### Computed values of band gap and effective electron mass across crystals that contain tin

The table below lists the band gap and effective electron mass of 7 crystals that contain tin, calculated with optB88-vdW in VASP 6.6.1. Prior to these calculations, all structures were relaxed with rVV10. The mean atomic mass is obtained from the composition and does not depend on the calculations.

| crystal | structure | band gap (eV) | electron mass (mₑ) | mean atomic mass (u) |
|---|---|---|---|---|
| SnO | Cmce | 1.43 | 0.31 | 67.4 |
| CdSnO2 | P4/nmm | 1.08 | 0.59 | 65.8 |
| Ge3SnSe2S2 | Pm | 1.02 | 0.34 | 69.8 |
| Ge2SnPbSe4 | Pm | 0.65 | 0.28 | 98.4 |
| GeSnTeSe | R3m | 0.54 | 0.25 | 99.5 |
| SnSe | Cmcm | 0.50 | 0.22 | 98.8 |
| Ge2Sn2Te3S3 | P2_1 | 0.34 | 0.44 | 86.2 |

As a rule, the crystals whose mean atomic mass is higher are those whose effective electron mass is smaller. The tendency is not without exceptions. One departure from the trend concerns Ge2Sn2Te3S3 and SnO. With a mean atomic mass of 86.2 u, Ge2Sn2Te3S3 lies above SnO at 67.4 u, but its effective electron mass, 0.44 mₑ, is larger than that of SnO, 0.31 mₑ. Of the crystals in the table, CdSnO2 has the largest effective electron mass at 0.59 mₑ, and SnSe the smallest at 0.22 mₑ.